Calculated maximum gap near the Fermi level and maximum atomic spin moment of point defects in crystals that contain sulfur

Each row gives maximum gap near the Fermi level and maximum atomic spin moment for one of 7 point defects in crystals that contain sulfur. The values come from r2SCAN+D3(BJ) calculations in VASP. All structures had first been relaxed using r2SCAN.

| crystal | crystal structure | defect | max. gap near the Fermi level (eV) | max. spin moment of an atom (μB) |
|---|---|---|---|---|
| Ag3AsS3 | R3c | 25% Si | 0.6 | 0.24 |
| Hg3S2Cl2 | I2_13 | As-doped, cell of 28 atoms | 1.1 | 0.31 |
| CdSbS2Br | C2/m | 25% Se | 1.1 | 0.51 |
| MgBe4Se4S | Imm2 | Sb-doped, cell of 50 atoms | 1.8 | 0.29 |
| ZnAl2S4 | I-4 | 10% Ge | 1.9 | 0.19 |
| Li3SbS3 | R-3 | Mg-doped, cell of 28 atoms | 2.1 | 0.15 |
| Mg3SeS2 | P3m1 | P-doped, cell of 24 atoms | 2.8 | 0.32 |

We find no clear trend of the maximum gap near the Fermi level with the maximum atomic spin moment in this set. The largest maximum gap near the Fermi level is found for P-doped Mg3SeS2, with 2.8 eV. The smallest is found for Ag3AsS3 with 25% Si, with 0.6 eV.